**Point defects in crystals that contain titanium, calculated density of states near the Fermi level and defect formation energy**

Quantum ESPRESSO 7.5 calculations with PBEsol provided the density of states near the Fermi level and defect formation energy of the 8 point defects in crystals that contain titanium in the table.

```
crystal    crystal structure                                      defect  DOS within 0.4 eV of the Fermi level (states/eV per atom)  defect formation energy (eV)
Ti3AlC                 Pm-3m                Al vacancy, cell of 34 atoms                                                      0.722                         3.986
Ti2SiGe                 Pmmm                Ge vacancy, cell of 31 atoms                                                      0.714                         2.315
TiAl2                   Cmmm  Al vacancy (site 1 of 3), cell of 35 atoms                                                      0.552                         2.065
TiO                     C2/m   O vacancy (site 3 of 3), cell of 29 atoms                                                      0.505                         5.941
HfTiV2O8                Cmm2   V vacancy (site 1 of 2), cell of 23 atoms                                                      0.345                         7.019
TiTaSi4                 Amm2  Si vacancy (site 2 of 4), cell of 29 atoms                                                      0.318                        -0.212
TiTaNbN3                 P-6                Ta vacancy, cell of 35 atoms                                                      0.316                         6.009
TiNbPb2O6             P4/mmm         Ti-on-Pb antisite, cell of 30 atoms                                                      0.298                        -1.135
```

No clear relation between the defect formation energy and the density of states near the Fermi level is apparent in the table. The Al vacancy in Ti3AlC has the highest density of states near the Fermi level in the table, 0.722 states/eV per atom. The lowest value, 0.298 states/eV per atom, belongs to the Ti-on-Pb antisite in TiNbPb2O6. Defect energies are stated for neutral defects, with the pure elements as the reservoir for atoms added or removed.